# Minimum direct gaps for a set of crystals of space group R3m

For 18 crystals of space group R3m, the table gives the minimum direct gaps as obtained from LDA calculations carried out with VASP. Before these calculations, the structures were relaxed with a different method, r2SCAN. The mean atomic mass is simply obtained from the formula, whereas the other values come from the calculations.

| crystal | minimum direct gap (eV) | mean atomic mass (u) |
|---|---|---|
| B2PN | 1.5 | 16.7 |
| Al2O3 | 4.2 | 20.4 |
| GaAl3N4 | 3.2 | 25.8 |
| KLiNb2O6 | 2.1 | 32.8 |
| AlGa4N5 | 2.1 | 37.6 |
| K4BeAsP | 0.9 | 38.8 |
| K4MgAsP | 0.5 | 40.9 |
| Al4SbAsP2 | 0.6 | 45.8 |
| AlGa4P5 | 1.6 | 46.1 |
| ZnAlAsS | 1.1 | 49.8 |
| Al2GaIn2P5 | 1.0 | 50.8 |
| K4CdAsP | 0.7 | 53.5 |
| SiGe3 | 0.3 | 61.5 |
| Ga2In2AsP3 | 0.3 | 67.1 |
| AlGa4As5 | 0.5 | 68.0 |
| Al3GaSb4 | 0.5 | 79.7 |
| MgZnTe2 | 1.2 | 86.2 |
| Al3Ga4Sb7 | 0.2 | 86.6 |

Of the crystals listed, Al2O3 has the largest minimum direct gap, 4.2 eV, and Al3Ga4Sb7 the smallest, 0.2 eV. On the whole, the mean atomic mass is lower where the minimum direct gap is larger. MgZnTe2 and K4MgAsP go against this trend. MgZnTe2 has the larger minimum direct gap of the two (1.2 eV against 0.5 eV), yet its mean atomic mass, 86.2 u, is higher than that of K4MgAsP, 40.9 u. The series AlGa4N5 2.1 eV, AlGa4P5 1.6 eV, AlGa4As5 0.5 eV replaces a single element by the next one down its group, and each step lowers the minimum direct gap.